**Films that contain potassium: surface energy and mean nearest-neighbour distance**

This entry collects the surface energy and mean nearest-neighbour distance of 11 films that contain potassium. All values come from PET-MAD-S 1.6 calculations run in UPET 0.3.1.

| crystal | crystal structure | film | surface energy (J/m²) | mean nearest-neighbour distance (Å) |
|---|---|---|---|---|
| KGaF4(100) | I-4m2 | 3.7 Å | 0.28 | 1.957 |
| K2PtC2(11-20) | P-3m1 | 7.8 Å | 0.47 | 2.032 |
| KLaTiO4(100) | P4/nmm | 7.6 Å | 0.89 | 2.096 |
| KLuF4(11-20) | R-3m | 5.9 Å | 0.46 | 2.194 |
| KNi2Se2(100) | I4/mmm | 3.9 Å | 0.33 | 2.454 |
| K2S3(100) | Cmc2_1 | 14.7 Å | 0.29 | 2.508 |
| Cs2RbKS6(010) | Cm | 7.6 Å | 0.25 | 2.555 |
| KSbS2(001) | C2/c | 5.9 Å | 0.16 | 2.598 |
| KInS2(11-20) | R-3m | 7.8 Å | 0.29 | 2.674 |
| KSbSe2(001) | P2/c | 12.5 Å | 0.15 | 2.736 |
| KNaI2(11-20) | R-3m | 9.4 Å | 0.21 | 3.196 |

- The surface energy ranges from 0.15 J/m² for KSbSe2(001) to 0.89 J/m² for KLaTiO4(100).
- Crystals with a larger mean nearest-neighbour distance tend to have a lower surface energy, though the trend is not strict.
- Not every pair follows it, however. For KLuF4(11-20) the mean nearest-neighbour distance is 2.194 Å and for KGaF4(100) it is 1.957 Å, so KLuF4(11-20) has the larger mean nearest-neighbour distance, but its surface energy of 0.46 J/m² is higher than the 0.28 J/m² found for KGaF4(100).